Results for crystals that contain cadmium: volume per atom and density

I ran PET-MAD-S 1.6+D3(BJ) calculations in UPET for 19 crystals that contain cadmium, and the table gives the resulting volume per atom and density. For clarity, the mean atomic mass is derived from the formula and is not a calculated result.

```
crystal        structure  mean atomic mass (u)  volume per atom (Å³)  density (g/cm³)
ZnCdBrCl3           P3m1                  60.7                23.732            4.245
Al2CdS4           spinel                  42.1                19.222            3.636
MgCdTe2            P-4m2                  98.0                33.738            4.822
Ca2CdSnF8           P4mm                  38.6                14.242            4.501
CdCl2             P6_3mc                  61.1                24.686            4.110
Cd5Se4S            I-4m2                  91.0                27.637            5.468
ZnCd2Te3              Cc                 112.2                32.156            5.792
MgZn2CdTe4            Pm                  97.2                30.708            5.258
CdS          zinc blende                  72.2                24.974            4.803
CdCuAgGeTe4           C2                 108.4                29.856            6.027
MgZn2CdTeS3         Pmm2                  61.4                23.399            4.358
ScInCdO4             R3m                  48.0                13.572            5.876
ZnCdBr2Cl2            Cm                  68.1                24.957            4.530
CdS               P6_3mc                  72.2                24.976            4.803
MgCd4Se4S           Imm2                  82.2                27.065            5.043
ZnCdAsBr             R3m                  83.2                28.031            4.926
Cd5Se2S3              Cm                  81.6                26.256            5.162
ZnCdSeS               Cm                  72.2                23.564            5.088
MgCd2Te3           I-4m2                 105.3                33.996            5.144
```

Al2CdS4 shows the lowest density (3.636 g/cm³), and CdCuAgGeTe4 the highest (6.027 g/cm³). The density and the mean atomic mass broadly rise together. Crystals with a higher density mostly also have a higher mean atomic mass. This does not hold for ScInCdO4 and MgCdTe2. Although the density of ScInCdO4 is higher (5.876 g/cm³ compared with 4.822 g/cm³), its mean atomic mass is lower (48.0 u compared with 98.0 u). Although its atoms are heavier, MgCdTe2 is the less dense of the two. The reason is its larger volume per atom, 33.738 Å³ compared with 13.572 Å³ for ScInCdO4, since density is mean atomic mass over volume per atom. Averaged over the 3 crystals that contain chlorine, the density is 4.295 g/cm³. For the rest of the table the mean is 5.044 g/cm³. Although the density is almost identical for ZnCd2Te3 (5.792 g/cm³) and ScInCdO4 (5.876 g/cm³), the mean atomic mass differs markedly: 112.2 u against 48.0 u.